Computed density of states near the Fermi level, Fermi velocity and density of crystals of two elements

Calculations with PBE in VASP 6.6.1 supplied the density of states near the Fermi level, Fermi velocity and density shown here for 12 crystals of two elements. Usually, PBE overestimates volumes slightly, so densities come out slightly low.

| crystal | DOS within 0.2 eV of the Fermi level (states/eV per atom) | mean Fermi velocity (×10⁵ m/s) | density (g/cm³) |
|---|---|---|---|
| InAg3 (I4/mmm) | 0.31 | 11.6 | 9.58 |
| LuS (rock salt) | 0.42 | 9.1 | 8.84 |
| Li3In (Cu3Au type) | 0.44 | 8.1 | 2.97 |
| SnC (rock salt) | 0.45 | 6.6 | 7.85 |
| TaW (P4/mmm) | 0.73 | 6.5 | 17.46 |
| LaSe (rock salt) | 0.63 | 6.5 | 6.36 |
| Pt2Si (antifluorite) | 0.58 | 5.1 | 14.69 |
| CuS (NiAs type) | 0.76 | 4.4 | 5.31 |
| CoRh (CsCl type) | 1.40 | 3.1 | 10.28 |
| Zr3Mn (P4/mmm) | 1.32 | 3.0 | 6.96 |
| ZrH2 (fluorite) | 0.47 | 2.5 | 5.57 |
| Li3La (P4/mmm) | 1.60 | 1.8 | 2.47 |

Fermi velocity and density of states near the Fermi level tend to move in opposite directions here: where the Fermi velocity is higher, the density of states near the Fermi level is usually lower. For TaW (Fermi velocity 6.5 ×10⁵ m/s, density of states near the Fermi level 0.73 states/eV per atom) and ZrH2 (Fermi velocity 2.5 ×10⁵ m/s, density of states near the Fermi level 0.47 states/eV per atom), the tendency fails: the higher Fermi velocity belongs to TaW, yet its density of states near the Fermi level is higher. InAg3 has the highest Fermi velocity in the table, at 11.6 ×10⁵ m/s, and Li3La the lowest, at 1.8 ×10⁵ m/s.